Calculations with GLLB-SC, run in GPAW, provide the minimum direct gaps of the 9 crystals of space group Fmm2 listed below. The underlying structures are those obtained from an earlier relaxation with PBEsol. The column for mean atomic mass follows from the formula of each crystal and does not depend on the calculations.

```
crystal	minimum direct gap (eV)	mean atomic mass (u)
Ga2Tl2Te3Se	0.914	126.2
HfSi3O8	9.513	32.6
Si3Ge2C3	0.966	33.2
Mg2Cd2Te3Se	2.646	91.9
Si3SnO8	6.806	27.6
Ga2In2As3P	0.587	78.1
ZrSi3O8	9.028	25.3
Al2Ga2SbAs3	1.320	67.5
Na2Ga2Te3Se	1.264	80.9
```

A higher mean atomic mass is usually accompanied by a smaller minimum direct gap in this table. Not every crystal fits. Mg2Cd2Te3Se has a higher mean atomic mass than Si3Ge2C3 (91.9 u against 33.2 u), but a larger minimum direct gap (2.646 eV against 0.966 eV). Those 3 crystals in the table that contain oxygen average 8.449 eV in minimum direct gap, while the others average 1.283 eV. HfSi3O8 and Si3Ge2C3 have nearly the same mean atomic mass, 32.6 u and 33.2 u, yet their minimum direct gaps differ clearly, at 9.513 eV and 0.966 eV.